## Maximum gap near the Fermi level and change in volume per atom of point defects in crystals that contain cadmium

The table lists the maximum gap near the Fermi level and change in volume per atom of 16 point defects in crystals that contain cadmium, which we calculate with PBEsol in VASP.

```
crystal      crystal structure                      defect  max. gap near the Fermi level (eV)  change in volume (%)
MgZn2CdO4                   Pm                      25% In                                0.50                   4.8
ZnCdSnO4                  Pmma                    6.25% Cl                                0.21                   3.5
ZnCdW2O8                    P2                     12.5% F                                2.78                   2.6
MgCdTe2                  P-4m2   I-doped, cell of 32 atoms                                1.35                   2.1
ZnCdTe2                   P3m1  Bi-doped, cell of 36 atoms                                0.80                   1.6
Cd3HgTe4                  P3m1                    16.7% Bi                                0.36                   1.5
Zn2CdTeS2                 P3m1  Sb-doped, cell of 36 atoms                                0.24                   1.3
ZnCdSeS                   P3m1  Al-doped, cell of 36 atoms                                0.29                   0.8
ZnCd3Se2S2                Pmm2                    12.5% As                                0.60                   0.6
MgZnCd4S6                 P3m1  Hg-doped, cell of 48 atoms                                1.28                   0.1
CdZnS2                   P-4m2  Al-doped, cell of 32 atoms                                1.42                  −0.1
Zn3Cd5Se4S4                 Cm                      10% Ga                                0.50                  −0.3
Zn2Cd2SeS3                  Cm  Ga-doped, cell of 32 atoms                                0.99                  −0.3
CdHgPI                    Pmm2                    12.5% Al                                0.89                  −0.4
Cd4SeS3                   P3m1                    6.25% Au                                0.53                  −0.8
Zn2CdS3                   P3m1  Cu-doped, cell of 36 atoms                                1.30                  −2.2
```

The maximum gap near the Fermi level ranges from 0.21 eV for ZnCdSnO4 with 6.25% Cl to 2.78 eV for ZnCdW2O8 with 12.5% F. The maximum gap near the Fermi level and the change in volume per atom show no clear relation in this table.